**Computed outward shift of the neighbours, defect formation energy and maximum shift of a host atom for point defects in crystals that contain sulfur**

Below are the outward shift of the neighbours, defect formation energy and maximum shift of a host atom for 7 point defects in crystals that contain sulfur. I computed every value with vdW-DF-cx in SIESTA.

| crystal | crystal structure | defect | mean outward shift of neighbours (Å) | defect formation energy (eV) | max. shift of a host atom (Å) |
|---|---|---|---|---|---|
| MgCdS2 | R-3m | Mg-on-Cd antisite, cell of 28 atoms | −0.05 | −1.955 | 0.05 |
| CdZnS2 | P3m1 | Cd-on-Zn antisite (site 2 of 2), cell of 32 atoms | 0.13 | 0.223 | 0.13 |
| Hf2Se3S | P3m1 | Se-on-S antisite, −2% biaxial strain in the (0001) plane, cell of 24 atoms | 0.03 | 0.780 | 0.03 |
| BiSb3Te4S2 | Cm | Te-on-Sb antisite (site 2 of 3), cell of 30 atoms | 0.12 | 0.902 | 0.37 |
| Cd2HgSeS2 | P3m1 | Hg-on-Se antisite, +1.6% biaxial strain in the (0001) plane, cell of 24 atoms | 0.09 | 2.797 | 0.67 |
| ZrHfS4 | P-3m1 | S vacancy (next to 3 Hf), +1.5% biaxial strain in the (0001) plane, cell of 23 atoms | 0.08 | 4.619 | 0.08 |
| W3MoS8 | Imm2 | W vacancy (site 1 of 2), cell of 23 atoms | −0.02 | 6.534 | 0.04 |

Of all rows, the Hg-on-Se antisite in Cd2HgSeS2 shows the largest maximum shift of a host atom, at 0.67 Å. The smallest maximum shift of a host atom belongs to the Se-on-S antisite in Hf2Se3S, at 0.03 Å. Where the outward shift of the neighbours is larger, the maximum shift of a host atom is usually larger too. The rule is not strict. Compare the Cd-on-Zn antisite in CdZnS2 and the Hg-on-Se antisite in Cd2HgSeS2. The outward shift of the neighbours of the Cd-on-Zn antisite in CdZnS2 is larger (0.13 Å against 0.09 Å), and still its maximum shift of a host atom is smaller (0.13 Å against 0.67 Å). The defects here are neutral. Their energies refer to exchanging atoms with the pure elements.